Calculated elastic constant C12 and elastic constant C33, crystals that contain nitrogen

The following table holds elastic constant C12 and elastic constant C33 of 9 crystals that contain nitrogen, as computed with MACE-MPA-0 in MACE 0.3.16. The column of mean atomic mass comes from the chemical formula alone.

| crystal | C12 (GPa) | C33 (GPa) | mean atomic mass (u) |
|---|---|---|---|
| Ta2MoN3 (P-62m) | 392 | 410.6 | 83 |
| TaNb4N5 (I4/mmm) | 338 | 461.7 | 62 |
| Ta4NbVC2N4 (P3m1) | 242 | 565.2 | 79 |
| Ti5C2N3 (I4/mmm) | 174 | 573.2 | 31 |
| Hf2V2N3 (R3m) | 153 | 346.0 | 72 |
| YSc2GaN4 (R-3m) | 117 | 362.3 | 38 |
| AlGa3In4N8 (P-4) | 105 | 173.3 | 50 |
| MgCd2N2 (I4/mmm) | 77 | 167.7 | 55 |
| ZnAlSeN (R3m) | 68 | 222.7 | 46 |

The table shows the elastic constant C33 mostly following the elastic constant C12: higher elastic constant C12, higher elastic constant C33. Not every pair follows the pattern. For Ta2MoN3 and Ti5C2N3, the elastic constants C12 are 392 GPa and 174 GPa, so Ta2MoN3 has the higher elastic constant C12, yet the elastic constants C33 are 410.6 GPa and 573.2 GPa, and the elastic constant C33 of Ta2MoN3 is the lower one.

Ti5C2N3 has the highest elastic constant C33 in the table, at 573.2 GPa, and MgCd2N2 the lowest, at 167.7 GPa. We split the table: 3 crystals contain tantalum and average 479.2 GPa for the elastic constant C33, the remaining ones 307.5 GPa.